### Table: entropy at 298 K, formation energy and bulk modulus of crystals of three elements

Calculated values of entropy at 298 K, formation energy and bulk modulus for 9 crystals of three elements are given below. All runs used PET-OMAD-S in UPET.

| crystal | entropy at 298 K (J/(K·mol of atoms)) | formation energy (eV/atom) | bulk modulus (GPa) |
|---|---|---|---|
| Rb6Te2Se (Immm) | 54 | −1.003 | 13.44 |
| K8TeSe3 (Pm-3m) | 46 | −1.062 | 16.50 |
| NaAlSi (P4/nmm) | 29 | −0.089 | 38.49 |
| Cd2TeS (Cm) | 43 | −0.469 | 47.75 |
| Mg8Si3Ge (Pm-3m) | 27 | −0.193 | 51.41 |
| LaY3Se4 (Pm-3m) | 38 | −1.838 | 82.34 |
| Ga2BP3 (P3m1) | 22 | −0.205 | 97.52 |
| Al4RuOs3 (Im-3m) | 27 | −0.415 | 227.98 |
| Zr3TiN4 (Pm-3m) | 19 | −1.921 | 240.38 |

Crystals with a higher entropy at 298 K mostly had a lower bulk modulus. Against this tendency, the bulk modulus of Cd2TeS (47.75 GPa) was higher than that of NaAlSi (38.49 GPa), even though Cd2TeS had the higher entropy at 298 K (43 J/(K·mol of atoms) against 29 J/(K·mol of atoms)). The entropy at 298 K ranged from 19 J/(K·mol of atoms) for Zr3TiN4 up to 54 J/(K·mol of atoms) for Rb6Te2Se.